# Results for films with (0001) faces: surface energy and mean nearest-neighbour distance

For each of 9 films with (0001) faces, the table gives the surface energy and mean nearest-neighbour distance as calculated with MACE-MPA-0 in MACE.

| crystal | crystal structure | film | surface energy (J/m²) | mean nearest-neighbour distance (Å) |
|---|---|---|---|---|
| Tb(0001) | hcp | 5.8 Å | 0.8 | 3.35 |
| LiHg3(0001) | P6_3/mmc | 7.2 Å | 0.3 | 3.16 |
| Na3P(0001) | P6_3/mmc | 8.8 Å | 0.3 | 2.92 |
| LuAl3(0001) | P6_3/mmc | 4.6 Å | 1.1 | 2.84 |
| Mn3Sn(0001) | P6_3/mmc | 4.2 Å | 1.1 | 2.65 |
| Ru(0001) | hcp | 8.6 Å | 2.6 | 2.61 |
| Co3Mo(0001) | P6_3/mmc | 4.1 Å | 2.4 | 2.48 |
| CrSi2(0001) | P6_222 | 10.6 Å | 1.6 | 2.43 |
| Y2O3(0001) | R-3c | 5.1 Å | 1.3 | 2.12 |

The mean nearest-neighbour distance and the surface energy tend to move in opposite directions in this set. Ru(0001) does not follow this: its mean nearest-neighbour distance is larger than that of Y2O3(0001) (2.61 Å against 2.12 Å), yet its surface energy is higher (2.6 J/m² against 1.3 J/m²).